## Results for crystals of two elements: Poisson's ratio and density of states near the Fermi level

The table lists Poisson's ratio and density of states near the Fermi level for 13 crystals of two elements, calculated with LDA in CP2K 2026.2.

```json
[
  {"crystal": "YPb3", "structure": "Cu3Au type", "Poisson's ratio": 0.394, "DOS within 0.2 eV of the Fermi level (states/eV per atom)": 0.50},
  {"crystal": "InNi", "structure": "CsCl type", "Poisson's ratio": 0.366, "DOS within 0.2 eV of the Fermi level (states/eV per atom)": 0.44},
  {"crystal": "Cu2C", "structure": "antifluorite", "Poisson's ratio": 0.345, "DOS within 0.2 eV of the Fermi level (states/eV per atom)": 0.47},
  {"crystal": "LaTe", "structure": "rock salt", "Poisson's ratio": 0.337, "DOS within 0.2 eV of the Fermi level (states/eV per atom)": 0.56},
  {"crystal": "CaTl3", "structure": "Cu3Au type", "Poisson's ratio": 0.333, "DOS within 0.2 eV of the Fermi level (states/eV per atom)": 0.53},
  {"crystal": "AlNi", "structure": "CsCl type", "Poisson's ratio": 0.311, "DOS within 0.2 eV of the Fermi level (states/eV per atom)": 0.40},
  {"crystal": "ScS", "structure": "rock salt", "Poisson's ratio": 0.272, "DOS within 0.2 eV of the Fermi level (states/eV per atom)": 0.48},
  {"crystal": "Ca3Al", "structure": "Fm-3m", "Poisson's ratio": 0.269, "DOS within 0.2 eV of the Fermi level (states/eV per atom)": 0.74},
  {"crystal": "LaSb", "structure": "rock salt", "Poisson's ratio": 0.268, "DOS within 0.2 eV of the Fermi level (states/eV per atom)": 0.16},
  {"crystal": "TiN", "structure": "rock salt", "Poisson's ratio": 0.227, "DOS within 0.2 eV of the Fermi level (states/eV per atom)": 0.39},
  {"crystal": "ZrC", "structure": "rock salt", "Poisson's ratio": 0.214, "DOS within 0.2 eV of the Fermi level (states/eV per atom)": 0.15},
  {"crystal": "Ge7Sn", "structure": "P-43m", "Poisson's ratio": 0.212, "DOS within 0.2 eV of the Fermi level (states/eV per atom)": 0.02},
  {"crystal": "LaB6", "structure": "Pm-3m", "Poisson's ratio": 0.201, "DOS within 0.2 eV of the Fermi level (states/eV per atom)": 0.12}
]
```

Of all entries, Ca3Al has the highest density of states near the Fermi level (0.74 states/eV per atom) and Ge7Sn the lowest density of states near the Fermi level (0.02 states/eV per atom). There is a tendency for the density of states near the Fermi level to be higher in crystals whose Poisson's ratio is higher. The tendency does not hold for InNi and Ca3Al. The Poisson's ratio of InNi is higher, at 0.366 against 0.269, but its density of states near the Fermi level is lower: 0.44 states/eV per atom against 0.74 states/eV per atom. Compare Ca3Al and LaSb. Their Poisson's ratios are nearly equal (0.269 against 0.268), yet the density of states near the Fermi level of Ca3Al is 0.74 states/eV per atom and that of LaSb is 0.16 states/eV per atom.